Below are the volume per atom, minimum direct gap and density of 13 crystals that contain sulfur, obtained from r2SCAN+D3(BJ)-ATM calculations in the unnamed code.

```
crystal       structure  volume per atom (Å³)  minimum direct gap (eV)  density (g/cm³)
H16C11S2            P-1                 8.913                      2.0            1.364
As2H2C9S2Cl2        P-1                16.142                      1.0            2.390
VCu3S4            P-43m                19.026                      1.5            4.035
WSeS             P6_3mc                19.420                      1.8            8.404
ZrPtS4             P2/m                20.895                      1.2            5.491
CaBiS2F          P4/nmm                21.265                      1.0            5.188
MgZn2SeS2          P3m1                21.390                      2.4            3.858
GaS                R-3m                21.745                      2.1            3.886
HfPtSe2S2          P2/m                22.612                      1.0            7.290
Zn8Te2Se3S3        P3m1                22.628                      0.8            5.097
MgCdS2            I-42d                23.672                      2.8            3.522
CaMg2ZnCd2S6         Cm                23.982                      2.7            3.296
Sn3Se4S2           C2/m                25.517                      1.4            5.323
```

The volume per atom ranges from 8.913 Å³ for H16C11S2 to 25.517 Å³ for Sn3Se4S2. The volume per atom and the minimum direct gap show no clear relation in this table. CaBiS2F and MgZn2SeS2 have nearly the same volume per atom, 21.265 Å³ and 21.390 Å³, but clearly different values of minimum direct gap, 1.0 eV and 2.4 eV.